For each of 10 crystals of space group Fd-3m that contain oxygen, the band gap, minimum optical phonon frequency, maximum zone-centre phonon frequency without LO shift and mean nearest-neighbour distance were calculated with PBE using VASP 6.6.1 and are given in the table below.

| crystal | band gap (eV) | min. optical phonon at Γ (cm⁻¹) | max. phonon at Γ, no LO shift (cm⁻¹) | mean nearest-neighbour distance (Å) |
|---|---|---|---|---|
| CO2 | 3.7 | -411.3 | 1350.4 | 1.374 |
| SiO2 | 5.4 | -86.1 | 1177.0 | 1.615 |
| GeO2 | 2.6 | -156.4 | 1054.0 | 1.731 |
| Ga2Ge2O7 | 0.8 | -109.1 | 830.5 | 1.935 |
| Y2Ti2O7 | 2.8 | -50.1 | 748.4 | 2.034 |
| Ca2Ta2O7 | 2.3 | 50.8 | 876.1 | 2.069 |
| Sr2Ta2O7 | 1.6 | 48.6 | 831.4 | 2.096 |
| LiRhO2 | 1.3 | 103.1 | 505.6 | 2.110 |
| LiTe2O6 | 0.0 | -172.0 | 574.3 | 2.125 |
| NaRhO2 | 1.3 | 164.8 | 506.4 | 2.166 |

- Most crystals with a larger band gap show a smaller mean nearest-neighbour distance.
- One exception is Sr2Ta2O7 against Ga2Ge2O7: Sr2Ta2O7 has the larger band gap (1.6 eV against 0.8 eV), yet its mean nearest-neighbour distance is larger (2.096 Å against 1.935 Å).
- The series CO2 3.7 eV, SiO2 5.4 eV, GeO2 2.6 eV replaces one element by the next one down its group. The band gap does not change monotonically.

Phonon frequencies listed as negative are imaginary. A structure with any such frequency is not stable in this form.